### Data brief on crystals that contain vanadium: mean nearest-neighbour distance, density and density of states near the Fermi level

For 11 crystals that contain vanadium, I give the mean nearest-neighbour distance, density and density of states near the Fermi level below. These are calculated values, obtained with PBE as implemented in GPAW 26.7.0. The column for mean atomic mass is derived from each formula, not computed.

| crystal | mean atomic mass (u) | mean nearest-neighbour distance (Å) | density (g/cm³) | DOS within 0.2 eV of the Fermi level (states/eV per atom) |
|---|---|---|---|---|
| NbVSiC (R3m) | 46.0 | 2.227 | 5.88 | 0.92 |
| V3Ge4Pb (Amm2) | 81.3 | 2.589 | 7.62 | 0.79 |
| V6AlSb (Pm-3) | 56.8 | 2.433 | 6.48 | 1.54 |
| V4N (Pm-3m) | 43.6 | 2.132 | 5.92 | 1.29 |
| VAs (Pnma) | 62.9 | 2.437 | 6.79 | 0.61 |
| Ti7V (P-6m2) | 48.3 | 2.830 | 4.74 | 1.38 |
| VSnH3 (Cmcm) | 34.5 | 1.789 | 5.70 | 0.36 |
| V2H (C2/m) | 34.3 | 1.799 | 5.88 | 0.75 |
| VO2 (fluorite) | 27.6 | 2.063 | 5.10 | 0.70 |
| V3Pt (Pm-3n) | 87.0 | 2.480 | 10.33 | 1.40 |
| NbVC2 (R-3m) | 42.0 | 2.147 | 6.86 | 0.45 |

The mean atomic mass and the density tend to rise together in this table. Compare Ti7V with V2H: Ti7V has the higher mean atomic mass (48.3 u versus 34.3 u), but a density (4.74 g/cm³) that is lower than that of V2H (5.88 g/cm³).

Why is Ti7V less dense than V2H when its atoms are heavier? Its volume per atom is 16.90 Å³, against 9.69 Å³ for V2H, and that larger volume is enough to outweigh the higher mass. I find the highest density for V3Pt (10.33 g/cm³) and the lowest for Ti7V (4.74 g/cm³).